Crystals of four elements, calculated band gaps

For 10 crystals of four elements, the band gaps were calculated at the r2SCAN0 level in the unnamed plane-wave code. The results are tabulated below. The structures were not relaxed in these runs. They had been relaxed earlier with PBE. Unlike the other columns, the mean atomic mass came directly from the composition.

| crystal | band gap (eV) | mean atomic mass (u) |
|---|---|---|
| Pb4TeSeS2 (R3m) | 1.7 | 137 |
| ZnPbTeSe (R3m) | 2.2 | 120 |
| ZnHgTeSe (R3m) | 1.3 | 118 |
| ZnCdTeSe (R3m) | 2.4 | 96 |
| Zn3CdHgSe5 (Imm2) | 2.2 | 90 |
| BaSrHf2O6 (Cmmm) | 6.3 | 68 |
| Ba4Zr5PbO15 (Cmmm) | 5.8 | 58 |
| Ba4CaZr5O15 (Cmmm) | 5.8 | 51 |
| In4SiGe3O14 (R-3m) | 3.9 | 42 |
| BaSrTi2O6 (Amm2) | 4.4 | 42 |

The band gap ranged from 1.3 eV for ZnHgTeSe to 6.3 eV for BaSrHf2O6. A higher mean atomic mass mostly went together with a smaller band gap. BaSrHf2O6 and In4SiGe3O14 went against this trend. BaSrHf2O6 had the higher mean atomic mass of the two (68 u against 42 u), yet its band gap was larger: 6.3 eV against 3.9 eV.